Distance to the site's neighbours and change in volume per atom of point defects in crystals that contain aluminium

The values of distance to the site's neighbours and change in volume per atom in this table are calculated, not measured. They come from PBEsol runs in the unnamed plane-wave code for 11 point defects in crystals that contain aluminium.

\begin{tabular}{lrrrr}
\hline
crystal & crystal structure & defect & mean distance to neighbours (Å) & change in volume (\%) \\
\hline
ScAl2N3 & P6\_3mc & 16.7\% C & 2.09 & 3.0 \\
Ga3AlN4 & P3m1 & Pb-doped, +3\% biaxial strain in the (0001) plane, cell of 32 atoms & 2.23 & 2.2 \\
MnAlFe2 & Immm & Cd-doped, +0.75\% biaxial strain in the (100) plane, cell of 32 atoms & 2.52 & 0.9 \\
Al4Ga2Sb5As & P3m1 & Mg-doped, cell of 48 atoms & 2.73 & 0.4 \\
NbAl3 & I4/mmm & Zn-doped, cell of 36 atoms & 2.80 & -0.2 \\
EuAl2GaAs & P3m1 & Si-doped, cell of 30 atoms & 2.79 & -0.6 \\
Al3Ni & Cmmm & Si-doped, cell of 32 atoms & 2.68 & -0.6 \\
Al3GaP2N2 & P3m1 & Zn-doped, cell of 32 atoms & 2.11 & -0.9 \\
Al2GaIn2As5 & R3m & Zn-doped, cell of 30 atoms & 2.42 & -2.0 \\
AlIn4As2P3 & R3m & 16.7\% C & 2.48 & -2.4 \\
GaAlP2 & Pmc2\_1 & C-doped, cell of 32 atoms & 2.00 & -3.3 \\
\hline
\end{tabular}

The distance to the site's neighbours and the change in volume per atom show no clear relation in this table. Averaged over the 3 crystals that contain phosphorus, the change in volume per atom is -2.2 %. Averaged over all others, it is 0.4 %.